For 11 films that contain magnesium, the table reports electron affinity, minimum direct gap and ionisation energy as obtained from calculations with PBEsol+D3. These calculations were carried out in SIESTA. The atomic positions and cell shapes had been optimised with PBEsol in advance.

| crystal | crystal structure | film | electron affinity (eV) | minimum direct gap (eV) | ionisation energy (eV) |
|---|---|---|---|---|---|
| MgZnO2(10-10) | R-3m | 3.5 Å | 3.73 | 1.7 | 5.367 |
| MgZn4S5(100) | I-4 | 4.3 Å | 4.10 | 2.4 | 6.357 |
| Mg3ZnS4(11-20) | R-3m | 5.5 Å | 4.00 | 0.4 | 4.289 |
| MgZnCd2S4(010) | Cm | 4.0 Å | 3.34 | 3.1 | 6.396 |
| MgZn5O6(10-10) | P31m | 9.7 Å | 4.32 | 1.7 | 6.058 |
| MgZnTe2(11-20) | R3m | 8.8 Å | 3.15 | 2.4 | 5.521 |
| Mg3P2(11-20) | P-3m1 | 10.3 Å | 3.41 | 0.8 | 4.248 |
| Mg2HgTe2Se(100) | Imm2 | 9.0 Å | 3.77 | 1.7 | 5.478 |
| MgSiN2(100) | Pna2_1 | 7.9 Å | 2.43 | 2.3 | 4.687 |
| Na2MgCl4(100) | Pbam | 10.3 Å | 2.42 | 4.1 | 6.492 |
| MgCd3S4(010) | P2_1/m | 7.6 Å | 4.56 | 0.6 | 5.121 |

At 4.1 eV, the minimum direct gap of Na2MgCl4(100) is the largest in the set. At 0.4 eV, that of Mg3ZnS4(11-20) is the smallest. In most cases, a larger minimum direct gap goes with a higher ionisation energy. The trend does not hold for MgSiN2(100) relative to MgZnO2(10-10). The minimum direct gap is larger for MgSiN2(100) (2.3 eV) than for MgZnO2(10-10) (1.7 eV). The ionisation energy of MgSiN2(100) (4.687 eV) is nonetheless lower than that of MgZnO2(10-10) (5.367 eV).